# Calculated density and volume per atom of crystals that contain titanium

Values of density and volume per atom were computed with CHGNet 0.3.0 in the chgnet package for 19 crystals that contain titanium. They are listed below. Values of the mean atomic mass follow from the composition and were not obtained from the calculations.

| crystal | density (g/cm³) | volume per atom (Å³) | mean atomic mass (u) |
|---|---|---|---|
| TiPtSn (half-Heusler) | 10.00 | 20.0 | 121 |
| TiFe2Sn (Heusler) | 8.36 | 13.8 | 70 |
| Hf2TiMoO8 (P-42m) | 8.02 | 10.9 | 52 |
| Hf2TiNbO8 (P-42m) | 7.93 | 10.9 | 52 |
| PbTiO3 (Amm2) | 7.72 | 13.0 | 61 |
| TiCo2 (cubic Laves) | 7.53 | 12.2 | 55 |
| TiNbGe4 (F222) | 7.29 | 16.4 | 72 |
| Ti5Nb5Ge6 (Amm2) | 6.95 | 17.0 | 71 |
| ZrTiNbN3 (Imm2) | 6.93 | 10.9 | 46 |
| Zr2TiPtSi4 (Pm) | 6.75 | 16.5 | 67 |
| ZrTiN2 (R-3m) | 6.37 | 10.9 | 42 |
| Hf3TiS8 (I-42m) | 5.86 | 19.8 | 70 |
| TiZn4SiO8 (F-43m) | 5.19 | 10.6 | 33 |
| TiGeO4 (P2_1/c) | 4.99 | 10.2 | 31 |
| Ti3O (P312) | 4.84 | 13.7 | 40 |
| TiFeO3 (R3c) | 4.65 | 10.8 | 30 |
| TiGeO4 (I-4m2) | 4.47 | 11.4 | 31 |
| Ti5Al2C3 (R-3m) | 4.15 | 13.2 | 33 |
| TiGe2O6 (C2) | 3.30 | 16.2 | 32 |

For most crystals in the table, a higher mean atomic mass corresponds to a higher density. The trend is broken by Ti5Nb5Ge6 and Hf2TiMoO8. With 71 u, Ti5Nb5Ge6 has a higher mean atomic mass than Hf2TiMoO8 with 52 u, but the density of Ti5Nb5Ge6 (6.95 g/cm³) is lower than that of Hf2TiMoO8 (8.02 g/cm³). Ti5Nb5Ge6 has heavier atoms than Hf2TiMoO8, yet it has the lower density. The explanation is the volume per atom, which is 17.0 Å³ for Ti5Nb5Ge6 and 10.9 Å³ for Hf2TiMoO8. The highest density in the table is that of TiPtSn, 10.00 g/cm³, and the lowest is that of TiGe2O6, 3.30 g/cm³.